# Density of states near the Fermi level, density, volume per atom and Fermi velocity of crystals that contain carbon: calculated values

Below are calculated values of density of states near the Fermi level, density, volume per atom and Fermi velocity for 14 crystals that contain carbon. All calculations used PBEsol in VASP.

| crystal | DOS within 0.2 eV of the Fermi level (states/eV per atom) | density (g/cm³) | volume per atom (Å³) | mean Fermi velocity (×10⁵ m/s) |
|---|---|---|---|---|
| Hf2CO (R-3m) | 0.26 | 13.45 | 11.9 | 7.2 |
| WMoC2 (Pmm2) | 0.19 | 12.30 | 10.3 | 5.1 |
| TaMnC2 (Amm2) | 0.55 | 11.71 | 9.2 | 3.4 |
| TiTaCN (R3m) | 0.33 | 10.34 | 10.2 | 6.8 |
| TiTaC (P3m1) | 0.97 | 10.14 | 13.1 | 2.7 |
| TiWBC (R3m) | 0.37 | 10.10 | 10.5 | 4.5 |
| SnC (WC type) | 0.46 | 7.61 | 14.3 | 8.1 |
| MnCrC2 (Amm2) | 0.47 | 7.12 | 7.6 | 3.6 |
| VMnC2 (Amm2) | 0.75 | 6.87 | 7.8 | 2.8 |
| CeBC (I4mm) | 1.05 | 5.94 | 15.2 | 2.1 |
| Sb2CS (R3m) | 0.29 | 5.91 | 20.2 | 7.7 |
| Zr2SiC (R-3m) | 0.35 | 5.85 | 15.8 | 5.7 |
| ZrCrSiC (R3m) | 0.64 | 5.81 | 13.1 | 2.1 |
| MoSiC2 (P-4m2) | 0.67 | 5.29 | 11.6 | 3.9 |

Crystals with a higher Fermi velocity mostly have a lower density of states near the Fermi level. One exception is SnC against WMoC2: SnC has the higher Fermi velocity (8.1 ×10⁵ m/s against 5.1 ×10⁵ m/s), yet its density of states near the Fermi level is higher (0.46 states/eV per atom against 0.19 states/eV per atom).